# Maximum atomic spin moment and substitution energy for point defects in crystals that contain oxygen

The data cover 6 point defects in crystals that contain oxygen. Their maximum atomic spin moment and substitution energy were computed in SIESTA 5.4.2 at the PBE level.

```
crystal    crystal structure                      defect  max. spin moment of an atom (μB)  substitution energy (eV)
VO                      R-3m  Cr-doped, cell of 32 atoms                               3.3                     1.047
Al2O3                   R-3c   W-doped, cell of 40 atoms                               2.2                     6.584
TiV3O8                  Cmmm   N-doped, cell of 24 atoms                               1.2                     2.753
Li2PdP2O7               Imma   F-doped, cell of 24 atoms                               0.6                     1.342
ZnCdO2                   R3m  As-doped, cell of 28 atoms                               0.5                     4.551
ZrHfSi2O8                I-4   F-doped, cell of 24 atoms                               0.5                     2.041
```

The highest substitution energy in the table belongs to W-doped Al2O3, at 6.584 eV. The lowest belongs to Cr-doped VO, at 1.047 eV. The substitution energy and the maximum atomic spin moment show no clear relation in this table. The defects carry no charge. Atoms are exchanged with the pure elements in the energy calculation.